Volume per atom, maximum atomic spin moment and density for a set of crystals that contain nickel

The table below lists the volume per atom, maximum atomic spin moment and density of 9 crystals that contain nickel, as calculated with PBEsol in VASP 6.6.1.

| crystal | structure | volume per atom (Å³) | max. spin moment of an atom (μB) | density (g/cm³) |
|---|---|---|---|---|
| MnFeNi2 | Pmm2 | 10.630 | 2.433 | 8.911 |
| Fe8CoNi3 | P-3m1 | 10.838 | 2.405 | 8.704 |
| FeNi2W7 | Amm2 | 14.257 | 1.932 | 17.006 |
| CoNi6Pt | Pmm2 | 11.071 | 1.848 | 11.365 |
| Co2NiPt4Ir | P4/mmm | 13.506 | 1.666 | 17.660 |
| Ni3Pd | R-3m | 11.622 | 0.707 | 10.091 |
| Ni3Au | R-3m | 12.372 | 0.666 | 12.517 |
| NiPt4 | I4/m | 14.193 | 0.541 | 19.633 |
| Ni2Cu3 | R-3m | 10.908 | 0.350 | 9.379 |

For most entries, a larger volume per atom is accompanied by a higher density. An exception is found in Fe8CoNi3 and MnFeNi2: Fe8CoNi3 has the larger volume per atom of the two (10.838 Å³ against 10.630 Å³), yet its density is lower than that of MnFeNi2 (8.704 g/cm³ against 8.911 g/cm³).

The density follows from two quantities, the mean atomic mass and the volume per atom. Their quotient, taken with u and Å³ and multiplied by 1.6605, is the density in g/cm³. A mean density of 16.219 g/cm³ is found for the 3 crystals that contain platinum, compared with 11.101 g/cm³ for the rest. Of the crystals listed, NiPt4 has the highest density, at 19.633 g/cm³, and Fe8CoNi3 the lowest, at 8.704 g/cm³.